**Lattice parameter c, minimum direct gap, density and mean nearest-neighbour distance of crystals of space group I4mm that contain oxygen**

Values of lattice parameter c, minimum direct gap, density and mean nearest-neighbour distance for 6 crystals of space group I4mm that contain oxygen follow. They were calculated with PW91 in SIESTA.

```json
[
  {"crystal": "WGeO5", "c (Å)": 8.91, "minimum direct gap (eV)": 1.8, "density (g/cm³)": 4.762, "mean nearest-neighbour distance (Å)": 1.8354},
  {"crystal": "TaVO5", "c (Å)": 9.12, "minimum direct gap (eV)": 0.2, "density (g/cm³)": 4.312, "mean nearest-neighbour distance (Å)": 1.8074},
  {"crystal": "TiWO5", "c (Å)": 9.23, "minimum direct gap (eV)": 0.7, "density (g/cm³)": 4.178, "mean nearest-neighbour distance (Å)": 1.8601},
  {"crystal": "WSnO5", "c (Å)": 9.40, "minimum direct gap (eV)": 1.7, "density (g/cm³)": 4.702, "mean nearest-neighbour distance (Å)": 1.8714},
  {"crystal": "TaNbO5", "c (Å)": 9.58, "minimum direct gap (eV)": 1.2, "density (g/cm³)": 4.397, "mean nearest-neighbour distance (Å)": 1.9143},
  {"crystal": "HfWO5", "c (Å)": 9.62, "minimum direct gap (eV)": 1.4, "density (g/cm³)": 5.387, "mean nearest-neighbour distance (Å)": 1.8752}
]
```

The lattice parameter c is largest for HfWO5 (9.62 Å) and smallest for WGeO5 (8.91 Å). Lattice parameter c and mean nearest-neighbour distance tend to rise together. TaVO5 is an exception: its lattice parameter c is larger than that of WGeO5 (9.12 Å against 8.91 Å), yet its mean nearest-neighbour distance is smaller (1.8074 Å against 1.8354 Å).